The table below lists the work function and density of states near the Fermi level of 7 films with (001) faces that contain silicon, as I calculated them with LDA in SIESTA 5.4.2. For the structures I relied on a prior relaxation with r2SCAN.

| crystal | crystal structure | film | work function (eV) | DOS within 0.2 eV of the Fermi level (states/eV per atom) |
|---|---|---|---|---|
| TiNbSi4(001) | C2/m | 21.5 Å | 4.46 | 0.4 |
| NiSi(001) | P2_13 | 6.7 Å | 4.73 | 0.4 |
| HfTa2Si6(001) | C222 | 19.9 Å | 4.20 | 0.4 |
| TiIrSi2(001) | P2_1/m | 12.0 Å | 4.97 | 0.6 |
| TiTa2Si3Ge3(001) | C2 | 20.0 Å | 4.34 | 0.5 |
| CrMoSi2(001) | P2_1 | 4.7 Å | 4.21 | 0.8 |
| NiPdSiGe(001) | P2_1 | 16.7 Å | 4.62 | 0.4 |

Of the crystals listed, TiIrSi2(001) has the largest work function (4.97 eV) and HfTa2Si6(001) the smallest work function (4.20 eV). I see no clear relation between the work function and the density of states near the Fermi level in this table. The density of states near the Fermi level of HfTa2Si6(001) is 0.4 states/eV per atom and that of CrMoSi2(001) is 0.8 states/eV per atom, although the work function of the two hardly differs (4.20 eV and 4.21 eV).